Results for elemental crystals: volume per atom and density

This table gives calculated values, not measured ones: the volume per atom and density of 10 elemental crystals, obtained with RPBE in the unnamed plane-wave code.

```
crystal  structure  volume per atom (Å³)  density (g/cm³)
Ga           Pm-3n                 20.24             5.72
Ru           Pm-3m                 16.13            10.41
Na           Pm-3n                 39.69             0.96
Rh        P6_3/mmc                 14.36            11.90
Ti          P6/mmm                 17.64             4.51
Rb          I4/mmm                 95.35             1.49
Ti             hcp                 17.90             4.44
Mn          P6/mmm                 11.02             8.28
Rb           Pm-3n                101.95             1.39
Na           Pm-3m                 42.47             0.90
```

- In general, the density falls as the volume per atom rises, although not in every case.
- Rb (I4/mmm) departs from this tendency: its volume per atom is larger than that of Na (Pm-3n) (95.35 Å³ against 39.69 Å³), yet its density is higher (1.49 g/cm³ against 0.96 g/cm³).
- The higher density of Rb (I4/mmm) comes from the mass of its atoms. They average 85.47 u, compared with 22.99 u in Na (Pm-3n), which outweighs the larger volume per atom of Rb (I4/mmm).
- The largest volume per atom belongs to Rb (Pm-3n) (101.95 Å³), the smallest to Mn (11.02 Å³).